**Crystals of the CdI2 type: calculated Fermi velocity, lattice parameter c and density of states near the Fermi level**

The Fermi velocity, lattice parameter c and density of states near the Fermi level shown below for 9 crystals of the CdI2 type were calculated with r2SCAN, with every run done in VASP 6.6.1.

```
crystal  mean Fermi velocity (×10⁵ m/s)   c (Å)  DOS within 0.2 eV of the Fermi level (states/eV per atom)
MnNi2                              2.62  6.0309                                                       1.65
NiIr2                              4.25  6.3408                                                       1.19
Ta2Nb                              5.13  7.2909                                                       1.18
NbRe2                              5.41  7.0244                                                       0.78
W2C                                7.13  4.6429                                                       0.45
Al2In                             13.59  7.4449                                                       0.41
Ga2Pb                             12.83  6.2702                                                       0.40
ZnAl2                             13.29  6.8844                                                       0.33
Al2Cd                             12.70  7.3776                                                       0.32
```

Where the Fermi velocity is higher, the density of states near the Fermi level is usually lower. Compare Al2In and Al2Cd. The Fermi velocity of Al2In (13.59 ×10⁵ m/s) is higher than that of Al2Cd (12.70 ×10⁵ m/s), but the density of states near the Fermi level of Al2In (0.41 states/eV per atom) is higher than that of Al2Cd (0.32 states/eV per atom). The highest density of states near the Fermi level in the table, 1.65 states/eV per atom, is found for MnNi2. At the other end, Al2Cd has the lowest density of states near the Fermi level, 0.32 states/eV per atom. Among the crystals that contain aluminium, 3 in number, the mean density of states near the Fermi level is 0.35 states/eV per atom, against 0.94 states/eV per atom among the others.